Computed maximum zone-centre phonon frequency without LO shift, volume per atom, density and minimum optical phonon frequency of crystals that contain nickel

Tabulated are calculated maximum zone-centre phonon frequency without LO shift, volume per atom, density and minimum optical phonon frequency (PET-OMat-S, UPET) for 6 crystals that contain nickel.

| crystal | structure | max. phonon at Γ, no LO shift (cm⁻¹) | volume per atom (Å³) | density (g/cm³) | min. optical phonon at Γ (cm⁻¹) |
|---|---|---|---|---|---|
| GdNi2Ge2 | I4/mmm | 248.30 | 16.45 | 8.48 | 62.80 |
| ZnAl2FeNi2 | Pm | 359.84 | 11.94 | 6.78 | 100.23 |
| Al2CoNi | Pmn2_1 | 378.94 | 12.83 | 5.55 | 65.65 |
| NiAs | NiAs type | 271.75 | 14.37 | 7.72 | 123.56 |
| AlNi | WC type | 362.25 | 12.50 | 5.69 | 226.35 |
| Ti2NiIrSi4 | Pm | 459.51 | 13.99 | 6.81 | 83.05 |

The density is highest for GdNi2Ge2, at 8.48 g/cm³, and lowest for Al2CoNi, at 5.55 g/cm³. Where the volume per atom is larger, the density is usually higher too. One departure: Al2CoNi exceeds ZnAl2FeNi2 in volume per atom (12.83 Å³ against 11.94 Å³), while its density of 5.55 g/cm³ is lower than the 6.78 g/cm³ of ZnAl2FeNi2. The density follows from the mean atomic mass over the volume per atom, times 1.6605 to convert from u/Å³ to g/cm³. Crystals that contain aluminium (3 in total) average 6.01 g/cm³ in density, the others 7.67 g/cm³.